The entries in the table are the surface energy and mean nearest-neighbour distance of 18 films that contain nickel, computed with CHGNet 0.3.0 in the chgnet package.

```
crystal           crystal structure    film  surface energy (J/m²)  mean nearest-neighbour distance (Å)
CoNiPt(11-20)                  P3m1   3.9 Å                  1.617                               2.4353
Co2NiIr(110)                   Pmmm   4.2 Å                  1.556                               2.4477
FeNiB2(010)                    Amm2   8.7 Å                  1.536                               1.9458
Al2CoNi(110)                 P4/mmm   4.0 Å                  1.296                               2.4218
Mn2CoNi(110)                 P4/mmm   8.1 Å                  1.196                               2.4068
YNi2B2C(100)                 I4/mmm   5.3 Å                  1.159                               1.8283
Fe3Ni(111)               Cu3Au type   6.2 Å                  1.120                               2.5210
FeNi(100)                      C2/m  16.4 Å                  1.099                               2.4877
Ni3Sn(111)               Cu3Au type   8.5 Å                  1.021                               2.5319
NiPdSi(10-10)                 P-62m  16.0 Å                  1.010                               2.3342
NiPtSi2(100)                 Pmn2_1   7.0 Å                  0.915                               2.3265
CoNiAs2(001)                   Pnnm   9.1 Å                  0.814                               2.3463
Y2ZnNiO6(11-20)                 R-3   5.4 Å                  0.644                               1.9706
NiSb(11-20)               NiAs type   7.8 Å                  0.538                               2.5535
Ni3IrSi2Ge2(100)               I4mm   9.3 Å                  0.484                               2.3453
CoNiF4(010)                    Cmmm   6.7 Å                  0.381                               1.9920
NiTe(10-10)               NiAs type  13.8 Å                  0.320                               2.6079
Ni2SeS(11-20)                 P-6m2   7.1 Å                 -0.103                               2.2231
```

No clear trend links the mean nearest-neighbour distance to the surface energy among the entries listed. In mean nearest-neighbour distance, FeNiB2(010) and Y2ZnNiO6(11-20) hardly differ (1.9458 Å against 1.9706 Å). In surface energy, however, they are well apart, at 1.536 J/m² and 0.644 J/m². The surface energy ranges from -0.103 J/m² for Ni2SeS(11-20) to 1.617 J/m² for CoNiPt(11-20).